For 12 hydrogen interstitials, we calculated the defect formation energy and maximum gap near the Fermi level with PBEsol in Quantum ESPRESSO, and the results are listed in the table.

\begin{tabular}{lrrrr}
\hline
crystal & crystal structure & defect & defect formation energy (eV) & max. gap near the Fermi level (eV) \\
\hline
TiO2 & I4\_1/amd & H interstitial, cell of 31 atoms & 0.3 & 2.3 \\
MgV2O6 & C2/m & H interstitial, cell of 28 atoms & -0.1 & 2.4 \\
Al3GaInP5 & R3m & H interstitial, cell of 31 atoms & 1.5 & 0.6 \\
MgZnAl4O8 & F-43m & H interstitial, cell of 29 atoms & 2.9 & 1.3 \\
PbTiO3 & P4mm & H interstitial, cell of 31 atoms & 1.2 & 1.9 \\
MgZnCdO3 & Imm2 & H interstitial, cell of 31 atoms & 0.2 & 0.7 \\
Ga3AlN4 & P-43m & H interstitial, cell of 33 atoms & 2.9 & 2.3 \\
BaSe & rock salt & H interstitial, cell of 33 atoms & 1.5 & 1.0 \\
AlGa2P3 & Imm2 & H interstitial, cell of 31 atoms & 1.8 & 1.3 \\
MgZnO2 & R-3m & H interstitial, cell of 29 atoms & 2.7 & 2.4 \\
Al3InN4 & Cm & H interstitial, cell of 33 atoms & 2.2 & 2.1 \\
ScGaO3 & P6\_3/mmc & H interstitial, cell of 31 atoms & 1.0 & 2.1 \\
\hline
\end{tabular}

If you look for a link between defect formation energy and maximum gap near the Fermi level in these data, you will not find a clear one.